### Table of change in volume per atom and distance to the site's neighbours for point defects in crystals that contain palladium

Calculations with MACE-MPA-0 in MACE gave change in volume per atom and distance to the site's neighbours for 10 point defects in crystals that contain palladium. The table collects the results.

```
crystal   crystal structure                      defect  change in volume (%)  mean distance to neighbours (Å)
VPd3                 I4/mmm                       20% W                  0.75                            2.763
Hf2Al3Pd               R-3m  Co-doped, cell of 24 atoms                 -1.45                            2.520
Ti3PdSi4                 Pm                    12.5% Bi                  7.13                            2.860
FePd3            Cu3Au type                    12.5% Mn                  0.49                            2.782
PdPtSi2              Pmn2_1                    12.5% Zn                 -0.04                            2.655
NiPd                   R-3m                    12.5% Co                  0.20                            2.666
Fe6PdPt              P4/mmm                    4.17% Ru                  0.47                            2.662
PdGe                   Pnma  Al-doped, cell of 32 atoms                 -0.50                            2.671
Pd2SiGe              Pmc2_1                      25% Bi                  5.53                            2.818
Ni2Pd             CdI2 type                    11.1% Co                 -1.40                            2.600
```

The distance to the site's neighbours is largest for Ti3PdSi4 with 12.5% Bi (2.860 Å). It is smallest for Co-doped Hf2Al3Pd (2.520 Å). In most pairs of crystals, the one with the larger distance to the site's neighbours also has the larger change in volume per atom. One exception is Al-doped PdGe. Its distance to the site's neighbours of 2.671 Å exceeds the 2.662 Å of Fe6PdPt with 4.17% Ru. Its change in volume per atom, -0.50 %, is nevertheless smaller than the 0.47 % of Fe6PdPt with 4.17% Ru. The mean distance to the site's neighbours is 2.778 Å for crystals that contain silicon. There are 3 of them. The remaining crystals average 2.666 Å.